**Density of states near the Fermi level and substitution energy for point defects in crystals that contain platinum**

For 7 point defects in crystals that contain platinum, the density of states near the Fermi level and substitution energy were calculated in the unnamed plane-wave code at the PBEsol level and are listed in the table.

| crystal | crystal structure | defect | DOS within 0.4 eV of the Fermi level (states/eV per atom) | substitution energy (eV) |
|---|---|---|---|---|
| Ga3Pt2 | P-3m1 | Ni-doped, cell of 30 atoms | 0.230 | 0.61 |
| Co3Ni3Pt2 | Pmmm | Ru-doped, cell of 32 atoms | 1.287 | 0.67 |
| Al2Pt | antifluorite | Ir-doped, cell of 24 atoms | 0.403 | 0.65 |
| AlPt3 | I4/mcm | Pd-doped, cell of 32 atoms | 0.524 | 0.08 |
| PtMo3 | Pm-3n | Pd-doped, cell of 32 atoms | 0.984 | 0.71 |
| LaPt2Si2 | Cmme | Ga-doped, cell of 30 atoms | 0.502 | 0.43 |
| TiPtTeSe3 | – | P-doped, sheet, cell of 36 atoms | 0.242 | 0.74 |

The highest density of states near the Fermi level in the table belongs to Ru-doped Co3Ni3Pt2 (1.287 states/eV per atom), the lowest to Ni-doped Ga3Pt2 (0.230 states/eV per atom). No clear trend connects the density of states near the Fermi level with the substitution energy here. All defects are treated as neutral. Defect energies refer to exchange of atoms with the pure elements.